### Results for crystals of space group I-4m2: density and band gap

We computed density and band gap with r2SCAN+D3(BJ) in the unnamed plane-wave code for 10 crystals of space group I-4m2, and the table gives the results. The mean atomic mass column is not a result of the calculations but follows from the formula.

| crystal | density (g/cm³) | band gap (eV) | mean atomic mass (u) |
|---|---|---|---|
| MgHg4S5 | 6.577 | 0.4 | 99 |
| Ga2InN3 | 6.529 | 1.1 | 49 |
| Ga2InSb3 | 5.640 | 0.2 | 103 |
| LiIn2BiS2 | 5.292 | 0.0 | 85 |
| ZnCd2Se2S | 5.284 | 1.4 | 80 |
| Cd3TeS2 | 5.241 | 1.0 | 88 |
| Cd5S4O | 5.143 | 1.2 | 71 |
| Zn3TeS2 | 4.884 | 1.7 | 65 |
| ZrTiO4 | 4.399 | 2.6 | 34 |
| Si4GeC5 | 3.863 | 1.7 | 25 |

The band gap and the mean atomic mass tend to move in opposite directions: where the band gap is larger, the mean atomic mass is mostly lower. Look at MgHg4S5 and LiIn2BiS2 to see that the rule is not strict: MgHg4S5 has a larger band gap (0.4 eV against 0.0 eV), but a higher mean atomic mass (99 u against 85 u). The same thing happens with ZnCd2Se2S and Ga2InN3. Here ZnCd2Se2S has the larger band gap, 1.4 eV against 1.1 eV, yet its mean atomic mass is higher: 80 u for ZnCd2Se2S and 49 u for Ga2InN3. Taking the 3 crystals that contain indium on their own gives a mean band gap of 0.4 eV, against 1.4 eV for the others. At one end of the band gap range we find ZrTiO4 with 2.6 eV, and at the other end LiIn2BiS2 with 0.0 eV.